The values below are bulk modulus, transverse speed of sound and elastic constant C11 of 18 crystals of space group I4/m, computed with PET-OMAD-S as implemented in UPET. The mean atomic mass is not a calculated result but follows from the formula.

```
crystal   bulk modulus (GPa)  mean atomic mass (u)  transverse speed of sound (km/s)  C11 (GPa)
CdPb4Te5                42.0                 157.9                               1.5         90
In2Te5                  22.5                 123.9                               1.6         43
ScAu4                  141.8                 166.6                               1.7        185
Sn4S5                   52.1                  70.6                               2.0         88
B2Te5                   29.9                  94.2                               2.1         65
ScAg4                  108.8                  95.3                               2.1        146
AgW4                   255.0                 168.6                               2.1        342
TiW4                   248.1                 156.6                               2.4        365
Ni4Mo                  230.2                  66.1                               3.1        327
YIn4N5                 159.5                  61.8                               3.5        282
Hf5CN4                 262.2                  96.0                               3.5        528
ZrHf4N5                262.8                  87.5                               3.5        532
Mg5TeS4                 65.1                  37.7                               3.7        127
Ti5S4                  100.0                  40.8                               3.8        165
Li4WO4                  96.3                  30.6                               3.9        219
Y4HfN5                 199.6                  60.4                               4.3        392
ZrTi4N5                250.4                  35.3                               5.0        508
Sc4InN5                196.9                  36.5                               5.0        366
```

- The highest elastic constant C11 in the table belongs to ZrHf4N5 (532 GPa), the lowest to In2Te5 (43 GPa).
- Crystals with a higher elastic constant C11 mostly have a higher bulk modulus as well, though not without exception.
- Compare Y4HfN5 and AgW4: the elastic constant C11 is 392 GPa for Y4HfN5 and 342 GPa for AgW4, yet the bulk modulus of Y4HfN5, 199.6 GPa, is lower than that of AgW4, 255.0 GPa.
- Li4WO4 and ScAg4 also break the tendency: Li4WO4 has the higher elastic constant C11, 219 GPa compared with 146 GPa, while its bulk modulus of 96.3 GPa is lower than the 108.8 GPa of ScAg4.
- The 3 crystals that contain hafnium have a mean elastic constant C11 of 484 GPa, the others a mean of 221 GPa.